Maximum zone-centre phonon frequency without LO shift, elastic constant C13, density and elastic constant C33 of crystals of space group P-6m2 that contain scandium

We calculated the maximum zone-centre phonon frequency without LO shift, elastic constant C13, density and elastic constant C33 of 9 crystals of space group P-6m2 that contain scandium with PET-MAD-S 1.6, using UPET. The results are shown in the table below.

\begin{tabular}{lrrrr}
\hline
crystal & max. phonon at Γ, no LO shift (cm⁻¹) & C13 (GPa) & density (g/cm³) & C33 (GPa) \\
\hline
KBa6Sc & 104.9 & 2.8 & 3.4 & 20.3 \\
ScZn2Te3H & 804.6 & 39.9 & 6.4 & 125.5 \\
ScZn2Te3F & 282.3 & 42.2 & 6.4 & 116.7 \\
ScZn2Se3F & 330.9 & 48.7 & 5.8 & 159.7 \\
Sc2AgSiN4 & 754.0 & 93.5 & 4.7 & 297.6 \\
Sc2TiAgN4 & 629.3 & 96.4 & 4.8 & 252.8 \\
Sc2AgGeN4 & 603.0 & 100.1 & 5.2 & 292.2 \\
Sc2TaNbN4 & 682.1 & 122.5 & 8.1 & 495.1 \\
ScV2N2Cl & 522.8 & 126.0 & 4.8 & 468.8 \\
\hline
\end{tabular}

- There is a tendency in the table: where the elastic constant C33 is higher, the elastic constant C13 is usually higher as well. It is a tendency, not a strict law, so some crystals may not follow it.
- One exception is given by ScZn2Te3H and ScZn2Te3F, with values of elastic constant C33 of 125.5 GPa and 116.7 GPa and values of elastic constant C13 of 39.9 GPa and 42.2 GPa. Here the crystal with the higher elastic constant C33, ScZn2Te3H, has the lower elastic constant C13.
- The 5 crystals that contain nitrogen have a mean elastic constant C13 of 107.7 GPa, while the rest have a mean of 33.4 GPa.
- Of all the crystals in the table, ScV2N2Cl has the highest elastic constant C13, at 126.0 GPa, and KBa6Sc has the lowest elastic constant C13, at 2.8 GPa.

One point to remember is that some of these crystals exist only on paper. Calculations of this kind do not show whether they can all be made.